## Worked example: shear modulus, Poisson's ratio and density of crystals that contain nitrogen

The table below lists the shear modulus, Poisson's ratio and density of 18 crystals that contain nitrogen, all calculated with PBE in SIESTA.

| crystal | structure | shear modulus (GPa) | Poisson's ratio | density (g/cm³) |
|---|---|---|---|---|
| La3AlN | Pm-3m | 43.82 | 0.233 | 5.6 |
| Li2ZrN2 | P-3m1 | 114.40 | 0.162 | 4.3 |
| Al6P5N | P31m | 50.30 | 0.264 | 2.4 |
| In2PN | P-4m2 | 34.74 | 0.307 | 5.4 |
| Hf4CN3 | Pm-3m | 177.89 | 0.224 | 13.3 |
| TaNbN2 | P-6 | 175.19 | 0.251 | 10.8 |
| LiRuN | P6_3mc | 32.57 | 0.353 | 5.3 |
| Sn3N4 | I-43d | 35.49 | 0.282 | 6.4 |
| TaNbN2 | P-6m2 | 232.83 | 0.216 | 11.4 |
| Mg3GaN | Pm-3m | 51.77 | 0.211 | 3.2 |
| Hf2TiCN2 | P-3m1 | 174.63 | 0.220 | 10.8 |
| ZnGeN2 | R3m | 70.65 | 0.297 | 5.7 |
| HfCuN2 | P3m1 | 64.78 | 0.342 | 9.3 |
| TiN | NiAs type | 144.69 | 0.277 | 5.3 |
| HfN | NiAs type | 150.47 | 0.252 | 13.5 |
| ZrN | NiAs type | 143.85 | 0.252 | 7.2 |
| MgGeN2 | R-3m | 144.55 | 0.178 | 5.2 |
| Hf4C3N | Pm-3m | 191.41 | 0.194 | 12.8 |

No crystal in the table exceeds TaNbN2 (P-6m2) in shear modulus (232.83 GPa), and none falls below LiRuN (32.57 GPa). In most cases, the crystal with the higher shear modulus also has the higher density. The tendency does not hold for Li2ZrN2 and Sn3N4. The shear modulus of Li2ZrN2 is higher, 114.40 GPa against 35.49 GPa, but its density, 4.3 g/cm³, is lower than that of Sn3N4, 6.4 g/cm³.